Listed here are the layer spacing and energy above the bulk of 10 sheets that contain indium. All values were obtained from PET-MAD-S 1.6+D3(BJ) calculations run in UPET.

<table>
<tr><th>crystal</th><th>form</th><th>layer spacing (Å)</th><th>energy above the bulk (J/m²)</th></tr>
<tr><td>ZnIn2S4</td><td>2 layers</td><td>12.324</td><td>0.60</td></tr>
<tr><td>ScInSe3</td><td>2 layers</td><td>9.721</td><td>0.44</td></tr>
<tr><td>InBiSe3</td><td>2 layers</td><td>9.463</td><td>0.39</td></tr>
<tr><td>GaInS2</td><td>3 layers</td><td>7.936</td><td>0.31</td></tr>
<tr><td>GaIn5Se6</td><td>2 layers</td><td>8.339</td><td>0.30</td></tr>
<tr><td>InTe</td><td>2 layers</td><td>8.831</td><td>0.29</td></tr>
<tr><td>In4TeSeS2</td><td>2 layers</td><td>8.528</td><td>0.29</td></tr>
<tr><td>In3TeSeS</td><td>2 layers</td><td>8.613</td><td>0.29</td></tr>
<tr><td>In2BrClO2</td><td>2 layers</td><td>8.317</td><td>0.24</td></tr>
<tr><td>InBr3</td><td>2 layers</td><td>6.319</td><td>0.22</td></tr>
</table>

A higher energy above the bulk mostly goes together with a larger layer spacing in this table. Exceptions exist, such as GaInS2 compared with InTe. The energy above the bulk of GaInS2 (0.31 J/m²) is higher than that of InTe (0.29 J/m²), but its layer spacing (7.936 Å) is smaller than 8.831 Å. In terms of layer spacing, ZnIn2S4 comes out on top with 12.324 Å, and InBr3 at the bottom with 6.319 Å.